### Exercise: elastic constant C11, minimum optical phonon frequency and shear modulus of crystals that contain ruthenium

Below are 16 crystals that contain ruthenium. Their elastic constant C11, minimum optical phonon frequency and shear modulus were computed at the SevenNet-l3i5 level with SevenNet.

| crystal | C11 (GPa) | min. optical phonon at Γ (cm⁻¹) | shear modulus (GPa) |
|---|---|---|---|
| CoNiRu2Si8 (R3m) | 173.90 | 71.7 | 24.3 |
| Ti2AlRu (P4/mmm) | 192.16 | 131.3 | 25.6 |
| La4FeRu3Si4 (I-42m) | 169.66 | 55.8 | 29.6 |
| TiCo2RuSi8 (P4/mmm) | 203.71 | -76.2 | 33.8 |
| Al2Co3Ru3 (P-6m2) | 273.39 | 41.8 | 34.1 |
| Ti2CuRu (P4/mmm) | 230.12 | 125.4 | 48.2 |
| TiAlPtRu (P4mm) | 266.56 | 86.7 | 51.9 |
| Ru8Si7Ge (R3) | 228.67 | 80.4 | 54.3 |
| BaLaRu2O6 (Fm-3m) | 258.33 | -234.3 | 56.1 |
| RuSi (P2_13) | 158.59 | 122.9 | 57.8 |
| Cd2Ru2O7 (Fd-3m) | 246.25 | 55.4 | 64.1 |
| Ba2RuPbO6 (P4/mmm) | 223.78 | -98.3 | 64.8 |
| CuPtIrRu (P4mm) | 384.71 | 74.8 | 67.8 |
| AlCuPtRu2 (I4mm) | 349.59 | 100.2 | 69.3 |
| Al2RuBiO6 (R3) | 302.00 | 121.2 | 73.3 |
| Ru4W (I4/m) | 383.97 | 87.1 | 85.5 |

The shear modulus and the elastic constant C11 go roughly hand in hand here. A higher shear modulus generally comes with a higher elastic constant C11. An exception to the trend: Ba2RuPbO6 has a higher shear modulus than Al2Co3Ru3 (64.8 GPa against 34.1 GPa), but a lower elastic constant C11 (223.78 GPa against 273.39 GPa). We find the same kind of exception for RuSi and TiCo2RuSi8. Here RuSi has the higher shear modulus, 57.8 GPa compared with 33.8 GPa. Its elastic constant C11 should then follow the tendency. Instead, the elastic constant C11 of RuSi is lower, at 158.59 GPa compared with 203.71 GPa for TiCo2RuSi8. Consider only the 3 crystals that contain platinum. Their mean elastic constant C11 comes to 333.62 GPa. The remaining crystals give a mean of 234.19 GPa. Of all the crystals, CuPtIrRu has the highest elastic constant C11, with 384.71 GPa. At the other end stands RuSi, with 158.59 GPa. Look at the signs of the phonon frequencies in the table. A negative value marks an imaginary frequency. Such a frequency tells us that this form of the structure is not stable.